### Table: elastic constant C13 and lattice parameter a for crystals of space group I4mm that contain ruthenium

Below are calculated elastic constant C13 and lattice parameter a for 6 crystals of space group I4mm that contain ruthenium. The method throughout is SevenNet-l3i5, and the code is SevenNet 0.13.0. The mean atomic mass column is taken from the formula, not from any of the runs.

```
crystal	C13 (GPa)	a (Å)	mean atomic mass (u)
CoNiRu	221.85	2.575	72.90
AlCuPtRu2	253.11	2.906	97.55
AlAgPtRu2	158.79	2.925	106.41
Al3NiRu	117.28	3.043	48.14
CoNiRuSi6	168.50	3.741	43.02
Sr3ZrRuO7	80.24	4.100	47.26
```

The elastic constant C13 ranges from 80.24 GPa for Sr3ZrRuO7 up to 253.11 GPa for AlCuPtRu2. If you sort by elastic constant C13, you will see the lattice parameter a fall as the elastic constant C13 rises for most of the crystals, though not for every one. An exception to watch for is AlCuPtRu2. Its elastic constant C13 of 253.11 GPa is above the 221.85 GPa of CoNiRu, and still its lattice parameter a (2.906 Å) is larger than that of CoNiRu (2.575 Å). These results do not show whether all the crystals here can be made. Some of them exist only on paper.